Tellurium interstitials: maximum shift of a host atom and defect formation energy

Calculations with PBE+D3(BJ) in the unnamed plane-wave code gave the maximum shift of a host atom and defect formation energy shown here for 6 tellurium interstitials.

```
crystal     crystal structure                             defect  max. shift of a host atom (Å)  defect formation energy (eV)
BiSb3Te5Se                 Cm  Te interstitial, cell of 31 atoms                          2.589                         1.969
Mo3TeSeS4                  Cm  Te interstitial, cell of 28 atoms                          1.582                         5.000
Hf2Te2SeS                  Cm  Te interstitial, cell of 37 atoms                          1.351                         2.034
In8TeSe6S                  Cm  Te interstitial, cell of 33 atoms                          1.246                         1.304
Bi3SbTe6                  R3m  Te interstitial, cell of 31 atoms                          1.161                         1.939
BaZrTe6                  Amm2  Te interstitial, cell of 33 atoms                          0.962                         1.246
```

Across the table, the defect formation energy ranges from 1.246 eV for the Te interstitial in BaZrTe6 to 5.000 eV for the Te interstitial in Mo3TeSeS4. A higher defect formation energy mostly goes with a larger maximum shift of a host atom in this set. An exception is the Te interstitial in Mo3TeSeS4: its defect formation energy is higher than that of the Te interstitial in BiSb3Te5Se (5.000 eV against 1.969 eV), but its maximum shift of a host atom is smaller (1.582 Å against 2.589 Å). The defects are neutral. Their energies refer to atoms exchanged with the pure elements.